The mean nearest-neighbour distance and density of states near the Fermi level of crystals of space group Pm

Calculations with PBE in CP2K supplied the mean nearest-neighbour distance and density of states near the Fermi level for the 12 crystals of space group Pm listed here. The mean atomic mass is included for reference. It depends only on the formula and not on any calculation.

| crystal | mean nearest-neighbour distance (Å) | DOS within 0.2 eV of the Fermi level (states/eV per atom) | mean atomic mass (u) |
|---|---|---|---|
| Ni3Au3Sn2 | 2.66 | 0.6 | 125.6 |
| Zr4PtSi3 | 2.64 | 0.7 | 80.5 |
| Hf4PtSi3 | 2.61 | 0.6 | 124.2 |
| Ti4PtSi3 | 2.51 | 0.8 | 58.9 |
| Ti3TaSi3Ge | 2.50 | 0.6 | 60.2 |
| ZrPt3Si3Ge | 2.50 | 0.5 | 104.2 |
| Pt3WSi4 | 2.47 | 0.4 | 110.2 |
| Ti3CoSi4 | 2.45 | 0.6 | 39.4 |
| CoNi2AuGe4 | 2.40 | 0.4 | 83.0 |
| ZrMoS5 | 2.38 | 0.4 | 49.6 |
| CoPtSiGe | 2.36 | 0.3 | 88.7 |
| CoNi3Si2Ge2 | 2.32 | 0.3 | 54.6 |

- Of all the entries, Ni3Au3Sn2 shows the largest mean nearest-neighbour distance and CoNi3Si2Ge2 the smallest: 2.66 Å against 2.32 Å.
- Read row by row, the table suggests that the mean nearest-neighbour distance mostly follows the density of states near the Fermi level upward.
- The trend fails for Ti4PtSi3 against Ni3Au3Sn2: Ti4PtSi3 leads in density of states near the Fermi level (0.8 states/eV per atom against 0.6 states/eV per atom), but its mean nearest-neighbour distance is smaller (2.51 Å against 2.66 Å).